Here we have 10 crystals of space group R3. Their band gaps were computed with PBE0, using VASP. For the structures, we relied on a prior relaxation with PBEsol. The mean atomic mass column is not a result of the calculations but follows from the formula.

```
crystal    band gap (eV)  mean atomic mass (u)
Al3GaO6            7.478                    25
Sc2AlGaO6          7.347                    28
ZnCdSi2O6          5.611                    33
LaSc2AlO6          6.645                    35
AlGa2InO6          5.174                    38
YGa3O6             5.423                    39
ScGa2InO6          5.268                    40
Ni3TeO6            3.136                    40
Li2BiSbO6          3.038                    44
LuGaIn2O6          4.520                    57
```

As a rule, crystals with a higher mean atomic mass here have a smaller band gap, though not every pair follows it. The tendency does not hold for LaSc2AlO6 compared with ZnCdSi2O6. Although the mean atomic mass of LaSc2AlO6 is higher, at 35 u against 33 u, its band gap of 6.645 eV is larger than the 5.611 eV of ZnCdSi2O6. At one end of the band gap range we find Al3GaO6 with 7.478 eV, and at the other end Li2BiSbO6 with 3.038 eV.